# Calculated effective hole mass and minimum direct gap of crystals that contain aluminium

The values in the table below are the effective hole mass and minimum direct gap of 16 crystals that contain aluminium, calculated with PBE using Quantum ESPRESSO. Unlike the other columns, the mean atomic mass was not calculated but simply taken from the formula.

```
crystal              hole mass (mₑ)  mean atomic mass (u)  minimum direct gap (eV)
YScAl2O6 (P-3m1)               1.20                  28.4                    4.130
Al5BN6 (P3m1)                  0.83                  19.1                    4.022
Al5GaN6 (Cm)                   0.66                  24.1                    3.554
SrZrAl6O12 (C2)                2.75                  26.6                    3.303
Al2Ga2SnO8 (C2/m)              2.86                  33.9                    2.580
Ca3Al2N4 (C2/c)                0.78                  25.6                    2.540
YAlN2 (P-4m2)                  1.23                  36.0                    2.262
Zn2Al2O5 (P6_3/mmc)            1.14                  29.4                    2.026
Al2GaP3 (Cc)                   0.30                  36.1                    1.986
Sc3Al3In2N8 (Cm)               0.93                  34.8                    1.885
Sc3Al2N5 (C2/m)                0.43                  25.9                    1.448
Al2Ga3AsP4 (R3m)               0.23                  46.2                    1.328
Al3Ga3In2N8 (Cm)               0.53                  39.5                    1.282
YSc3Al4N8 (R-3m)               0.47                  27.7                    0.750
AlGa2In2N5 (C222_1)            0.27                  46.6                    0.716
Al4SbAs2P (Pm)                 0.24                  51.3                    0.715
```

No crystal in the table has an effective hole mass above that of Al2Ga2SnO8, which is 2.86 mₑ, or below that of Al2Ga3AsP4, which is 0.23 mₑ. The effective hole mass follows the minimum direct gap fairly well, in the sense that crystals whose minimum direct gap is larger mostly have a larger effective hole mass too. An example that does not follow the pattern is Al5BN6, whose minimum direct gap of 4.022 eV exceeds the 2.262 eV of YAlN2, while the effective hole mass of Al5BN6 (0.83 mₑ) is smaller than that of YAlN2 (1.23 mₑ).